## Crystals of space group Pmmm that contain palladium: lattice parameter a, lattice parameter b and shear modulus

The following table contains calculated values of the lattice parameter a, lattice parameter b and shear modulus for 7 crystals of space group Pmmm that contain palladium. The calculations were carried out in VASP 6.6.1 with PBEsol.

| crystal | a (Å) | b (Å) | shear modulus (GPa) |
|---|---|---|---|
| NiCuPd4Sn2 | 3.8741 | 3.998 | 60.50 |
| CuAuPd4Sn2 | 3.9465 | 3.960 | 36.82 |
| PdIr | 2.7180 | 3.841 | 131.44 |
| FePd3 | 2.7111 | 3.758 | 70.88 |
| Fe2PdPt | 2.6752 | 3.709 | 99.39 |
| Ni3Pd | 2.5742 | 3.487 | 87.34 |
| Zn2PdPt | 2.8454 | 3.421 | 69.23 |

The lowest shear modulus is obtained for CuAuPd4Sn2, with 36.82 GPa, and the highest for PdIr, with 131.44 GPa. For most entries, a higher shear modulus is accompanied by a smaller lattice parameter a. PdIr and Ni3Pd run against this tendency. Although PdIr has the higher shear modulus (131.44 GPa, compared with 87.34 GPa for Ni3Pd), its lattice parameter a of 2.7180 Å is larger than the 2.5742 Å of Ni3Pd.